Below are the calculated work function, density of states near the Fermi level and surface energy of 11 films with (001) faces that contain silicon. All values come from PBE calculations in VASP.

| crystal | crystal structure | film | work function (eV) | DOS within 0.2 eV of the Fermi level (states/eV per atom) | surface energy (J/m²) |
|---|---|---|---|---|---|
| CoNi2Si6(001) | Immm | 22.9 Å | 4.8 | 0.185 | 1.285 |
| SrSi(001) | Cmcm | 16.2 Å | 2.8 | 0.279 | 0.576 |
| PdPtSi2(001) | P2_1/m | 12.1 Å | 4.7 | 0.406 | 1.527 |
| CoNi3Si4(001) | P2_1/m | 7.7 Å | 5.1 | 0.457 | 1.917 |
| Co2PtSi6(001) | Immm | 11.5 Å | 4.9 | 0.469 | 1.724 |
| HfMoSi(001) | Pnma | 12.3 Å | 4.3 | 0.539 | 2.396 |
| Ta2VSi6(001) | C222 | 19.6 Å | 4.0 | 0.630 | 2.323 |
| HfTiSi4(001) | P2/c | 6.1 Å | 4.6 | 0.677 | 1.771 |
| MoSiGe(001) | Cmcm | 7.0 Å | 4.2 | 0.739 | 1.825 |
| Ta2WSi6(001) | C222 | 6.6 Å | 4.1 | 0.798 | 2.232 |
| MoSi2(001) | I4/mmm | 3.9 Å | 4.4 | 1.145 | 2.275 |

The density of states near the Fermi level and the surface energy tend to rise together: a higher density of states near the Fermi level usually comes with a higher surface energy. MoSiGe(001) does not follow this tendency: its density of states near the Fermi level is higher than that of HfMoSi(001) (0.739 states/eV per atom compared with 0.539 states/eV per atom), yet its surface energy is lower (1.825 J/m² compared with 2.396 J/m²).

The comparison of HfTiSi4(001) with CoNi3Si4(001) likewise departs from the trend: with a higher density of states near the Fermi level of 0.677 states/eV per atom against 0.457 states/eV per atom, HfTiSi4(001) still has a lower surface energy, 1.771 J/m² compared with 1.917 J/m². HfMoSi(001) shows the highest surface energy in the table, 2.396 J/m², while SrSi(001) shows the lowest, 0.576 J/m². The 3 crystals that contain molybdenum have a mean surface energy of 2.165 J/m². For the others, the mean is 1.669 J/m².